The table lists Young's modulus and density for 13 crystals that contain silicon. All values were calculated with SevenNet-0 in SevenNet 0.13.0.

| crystal | structure | Young's modulus (GPa) | density (g/cm³) |
|---|---|---|---|
| SiGeSn2 | Pm | 40 | 4.88 |
| Ni2PtSi6 | P-3m1 | 40 | 6.26 |
| Na8TiSiO8 | P1 | 69 | 2.58 |
| PdPt3Si4 | P2_1/m | 80 | 10.89 |
| PtIrSi2 | P2_1/m | 84 | 12.24 |
| Si9Sn | I-4 | 100 | 2.87 |
| CoPtSiGe | Pmc2_1 | 110 | 10.39 |
| NiRuSiGe | P2_1/m | 127 | 7.85 |
| ZrHfRe2Si2 | P-62m | 141 | 11.99 |
| HfTiMo2Si8 | P2 | 144 | 6.16 |
| TaW2Si6 | Fmmm | 175 | 9.39 |
| ScAlSi2O7 | C2 | 195 | 3.38 |
| Si2GeSnO8 | Amm2 | 322 | 5.40 |

PtIrSi2 and Na8TiSiO8 mark the two ends of the range in density, with 12.24 g/cm³ and 2.58 g/cm³. Across these crystals, knowing the density says little about the Young's modulus.